The table lists the maximum zone-centre phonon frequency without LO shift, minimum optical phonon frequency, longitudinal speed of sound and density of 13 crystals of space group Imm2 that contain sulfur, calculated with Stillinger-Weber in LAMMPS.

| crystal | max. phonon at Γ, no LO shift (cm⁻¹) | min. optical phonon at Γ (cm⁻¹) | longitudinal speed of sound (km/s) | density (g/cm³) |
|---|---|---|---|---|
| Zn3TeSeS | 426 | 88.57 | 5.118 | 5.048 |
| Cd3TeSeS | 363 | 74.23 | 3.961 | 5.565 |
| ZnCdHgS3 | 442 | 66.54 | 4.384 | 5.685 |
| CdHg2Se2S | 351 | 59.28 | 3.507 | 7.219 |
| Zn3Cd4S7 | 456 | 58.43 | 5.085 | 4.565 |
| Hg3TeSeS | 333 | 49.52 | 3.025 | 8.084 |
| CdHg2Te2S | 344 | 48.00 | 3.154 | 7.247 |
| Cd5Te2Se2S | 361 | 46.92 | 3.842 | 5.676 |
| ZnHg2Te2S | 406 | 46.53 | 3.256 | 7.305 |
| Hg5SeS4 | 346 | 43.27 | 3.493 | 7.825 |
| Hg5TeSeS3 | 343 | 35.94 | 3.226 | 7.964 |
| Hg5TeSe3S | 333 | 33.74 | 3.034 | 8.149 |
| Hg5Te4S | 326 | 33.32 | 2.866 | 8.090 |

In this set, the longitudinal speed of sound is highest for Zn3TeSeS (5.118 km/s) and lowest for Hg5Te4S (2.866 km/s). Crystals with a higher density tend to have a lower longitudinal speed of sound. Despite a density of 7.825 g/cm³, higher than the 7.247 g/cm³ of CdHg2Te2S, Hg5SeS4 has a longitudinal speed of sound of 3.493 km/s, which is higher than the 3.154 km/s of CdHg2Te2S.